For 6 films with (11-20) faces that contain arsenic, the band gap and ionisation energy were calculated with PBE+D3 using VASP, and the results are collected in the table below. Before these calculations, all structures were relaxed using PBE.

\begin{tabular}{lrrrr}
\hline
crystal & crystal structure & film & band gap (eV) & ionisation energy (eV) \\
\hline
Al2BiAs(11-20) & P3m1 & 6.4 Å & 0.287 & 4.7 \\
GaInSbAs(11-20) & P3m1 & 6.6 Å & 0.473 & 4.9 \\
AlGa2As3(11-20) & P3m1 & 10.2 Å & 0.827 & 5.1 \\
Al3As2P(11-20) & P3m1 & 8.0 Å & 1.228 & 5.5 \\
Ga2SbAs(11-20) & R3m & 8.5 Å & 0.756 & 4.7 \\
Al2AsP(11-20) & R3m & 7.9 Å & 1.278 & 5.5 \\
\hline
\end{tabular}

The band gap ranges from 0.287 eV for Al2BiAs(11-20) to 1.278 eV for Al2AsP(11-20). If the crystals are compared in pairs, the one with the larger band gap usually also has the higher ionisation energy. The trend does not hold everywhere. Compare Ga2SbAs(11-20) and GaInSbAs(11-20), with a band gap of 0.756 eV and 0.473 eV respectively. Although Ga2SbAs(11-20) has the larger band gap, its ionisation energy of 4.7 eV is lower than the 4.9 eV found for GaInSbAs(11-20).